**Films that contain silicon: density of states near the Fermi level and mean nearest-neighbour distance**

The table lists the density of states near the Fermi level and mean nearest-neighbour distance of 12 films that contain silicon. All values were calculated with LDA in CP2K 2026.2.

| crystal | crystal structure | film | DOS within 0.2 eV of the Fermi level (states/eV per atom) | mean nearest-neighbour distance (Å) |
|---|---|---|---|---|
| SiC(10-10) | NiAs type | 12.4 Å | 0.37 | 1.977 |
| CoSi2(11-20) | CdI2 type | 4.2 Å | 0.95 | 2.229 |
| Ni2SiGe(010) | P2_1/m | 8.4 Å | 0.40 | 2.242 |
| AlNi3Si2(001) | – | 8 Å, Al at the surface | 0.43 | 2.243 |
| CoNi3Si2(010) | P2_1/m | 7.3 Å | 0.67 | 2.256 |
| Ni3Si2Ge(100) | – | 8 Å, Ge at the surface | 0.59 | 2.270 |
| CoNiSi4(101) | P4/mmm | 9.2 Å | 0.22 | 2.271 |
| NiSi2(111) | fluorite | 12.6 Å | 0.31 | 2.291 |
| TiNiSi2(100) | Pmmn | 3.8 Å | 0.76 | 2.306 |
| LaCoSi(100) | – | 8 Å, Si at the surface | 0.61 | 2.430 |
| TiSi(010) | Cmmm | 12.3 Å | 0.66 | 2.599 |
| SiSn2(110) | – | 12 Å, Si at the surface | 0.73 | 2.792 |

The largest mean nearest-neighbour distance in the table belongs to SiSn2(110), with 2.792 Å. The smallest belongs to SiC(10-10), with 1.977 Å. A crystal's density of states near the Fermi level gives no clear hint of its mean nearest-neighbour distance in this set.